Calculated effective hole mass, minimum direct gap and formation energy of crystals of space group I4/mmm that contain fluorine

The table lists the calculated effective hole mass, minimum direct gap and formation energy of 7 crystals of space group I4/mmm that contain fluorine, obtained with PBE in VASP 6.6.1.

| crystal | hole mass (mₑ) | minimum direct gap (eV) | formation energy (eV/atom) |
|---|---|---|---|
| Li4AgF5 | 1.04 | 2.562 | -2.4463 |
| Li2AgF3 | 1.21 | 2.562 | -2.1429 |
| Na3ScI4F2 | 2.01 | 2.653 | -1.9043 |
| ScAg3Cl4F2 | 2.20 | 2.760 | -1.4445 |
| Li3ScCl4F2 | 2.68 | 4.227 | -2.3630 |
| Na3ScBr4F2 | 2.79 | 3.570 | -2.1391 |
| Cd2PbF6 | 3.78 | 3.332 | -2.2362 |

In most cases the effective hole mass is larger where the minimum direct gap is larger. The tendency does not hold for Li3ScCl4F2 and Cd2PbF6: the minimum direct gap of Li3ScCl4F2 is larger (4.227 eV against 3.332 eV), while its effective hole mass is smaller (2.68 mₑ against 3.78 mₑ). Crystals that contain silver, 3 in number, average a minimum direct gap of 2.628 eV, the others 3.446 eV.